Calculated maximum zone-centre phonon frequency without LO shift, formation energy and elastic constant C11 are given here for 13 crystals of space group P3m1. The method is PET-OMat-S, and the program is UPET 0.3.1.

| crystal | max. phonon at Γ, no LO shift (cm⁻¹) | formation energy (eV/atom) | C11 (GPa) |
|---|---|---|---|
| SiGe2Pb3 | 274.5 | 0.32 | 76 |
| Zn6Te2SeS3 | 311.7 | -0.62 | 91 |
| WMoSi | 370.0 | 0.18 | 221 |
| Mg6Cd2Se3S5 | 377.9 | -1.17 | 75 |
| Al6As5P | 430.8 | -0.50 | 131 |
| Li18Ga5Si3 | 433.1 | -0.25 | 61 |
| Al6AsP5 | 464.3 | -0.60 | 145 |
| Si5Ge | 493.2 | 0.01 | 168 |
| Ta3NbAl8 | 546.9 | -0.22 | 251 |
| HfMoC | 615.4 | -0.46 | 361 |
| GaAlN2 | 686.6 | -0.99 | 352 |
| Sc2AlInN4 | 707.2 | -1.14 | 227 |
| HfCrCN | 771.6 | -0.51 | 517 |

The elastic constant C11 ranges from 61 GPa for Li18Ga5Si3 to 517 GPa for HfCrCN. Crystals with a higher elastic constant C11 mostly have a higher maximum zone-centre phonon frequency without LO shift as well. The rule has exceptions. Compare Zn6Te2SeS3 with Li18Ga5Si3. The elastic constant C11 of Zn6Te2SeS3 is higher: 91 GPa against 61 GPa. The maximum zone-centre phonon frequency without LO shift of Zn6Te2SeS3 is lower: 311.7 cm⁻¹ against 433.1 cm⁻¹. WMoSi and Al6As5P form another exception. WMoSi has the higher elastic constant C11 of the two, at 221 GPa against 131 GPa. Its maximum zone-centre phonon frequency without LO shift, however, is lower than that of Al6As5P, at 370.0 cm⁻¹ against 430.8 cm⁻¹. Averaged over the 3 crystals that contain nitrogen, the elastic constant C11 is 365 GPa. Averaged over the others, it is 158 GPa.